The table below lists 9 cobalt-doped crystals that contain copper. For each crystal it gives the maximum atomic spin moment and substitution energy. All values were calculated with PBE in VASP 6.6.1.

| crystal | crystal structure | defect | max. spin moment of an atom (μB) | substitution energy (eV) |
|---|---|---|---|---|
| CuAsS | Pnma | Co-doped, cell of 24 atoms | 1.475 | 0.425 |
| CuAgS | Cmcm | Co-doped, +1.5% biaxial strain in the (001) plane, cell of 24 atoms | 1.694 | 0.869 |
| Al5CuWMo | P4/mmm | Co-doped, cell of 32 atoms | 1.656 | 0.531 |
| Cr4AlCuS8 | F-43m | Co-doped, cell of 28 atoms | 2.902 | 1.057 |
| Na3CuO2 | R-3c | Co-doped, cell of 24 atoms | 1.716 | 0.285 |
| AlInCu2S4 | I-4 | Co-doped, cell of 32 atoms | 1.763 | 1.030 |
| BaYCu2O5 | P4/mmm | Co-doped, cell of 36 atoms | 1.121 | −1.394 |
| CrCuGe2O6 | R3 | Co-doped, cell of 40 atoms | 2.786 | 2.091 |
| Cu | fcc | Co-doped, cell of 27 atoms | 0.932 | 0.581 |

- Let us start with the substitution energy. Co-doped CrCuGe2O6 has the highest substitution energy in the table, at 2.091 eV. Co-doped BaYCu2O5 has the lowest, at −1.394 eV.
- Now compare the substitution energy with the maximum atomic spin moment. Crystals with a higher substitution energy mostly have a larger maximum atomic spin moment as well. This is a tendency, not a strict rule.
- Not every crystal follows this trend. Compare Co-doped Cu with Co-doped Na3CuO2. Co-doped Cu has the higher substitution energy of the two, 0.581 eV against 0.285 eV. Yet its maximum atomic spin moment is smaller, 0.932 μB against 1.716 μB.

All defects here are neutral. Their energies assume that atoms are exchanged with the pure elements.